We calculate the surface energy, minimum direct gap and ionisation energy of 11 films that contain carbon. We use PBE and run the calculations in Quantum ESPRESSO. The table below shows the results.

| crystal | crystal structure | film | surface energy (J/m²) | minimum direct gap (eV) | ionisation energy (eV) |
|---|---|---|---|---|---|
| CO2(001) | P4_12_12 | 9.9 Å | -0.743 | 5.75 | 9.152 |
| SrCO3(001) | Pnma | 17.0 Å | 0.556 | 3.53 | 4.494 |
| In2CS(11-20) | R3m | 3.8 Å | 0.610 | 1.50 | 5.197 |
| Ag2CO3(001) | P2_1/m | 10.0 Å | 0.233 | 1.18 | 6.037 |
| Li3LaSeC(11-20) | P3m1 | 8.1 Å | 0.487 | 1.15 | 3.239 |
| Sc2SeC(11-20) | R3m | 11.4 Å | 0.101 | 1.14 | 3.490 |
| HfSiC2(11-20) | P3m1 | 6.7 Å | 1.535 | 1.06 | 3.809 |
| HfTiSi2C4(11-20) | P3m1 | 6.5 Å | 1.509 | 0.95 | 3.875 |
| SiGe2C(11-20) | P3m1 | 7.2 Å | 0.612 | 0.56 | 4.709 |
| Si2Ge2SnC(010) | Cm | 7.4 Å | 0.657 | 0.40 | 4.579 |
| TiSiC2(10-10) | P6_3mc | 13.8 Å | 1.699 | 0.32 | 3.309 |

- TiSiC2(10-10) has the highest surface energy in the table, at 1.699 J/m². CO2(001) has the lowest, at -0.743 J/m².
- Crystals with a larger minimum direct gap mostly have a lower surface energy.
- Sc2SeC(11-20) has a minimum direct gap of 1.14 eV and a surface energy of 0.101 J/m². SrCO3(001) has a larger minimum direct gap, 3.53 eV. Its surface energy, 0.556 J/m², is nonetheless higher. This pair goes against the trend.
- Group the crystals. Those that contain silicon (5 of them) average 1.202 J/m² in surface energy. The remaining ones average 0.207 J/m².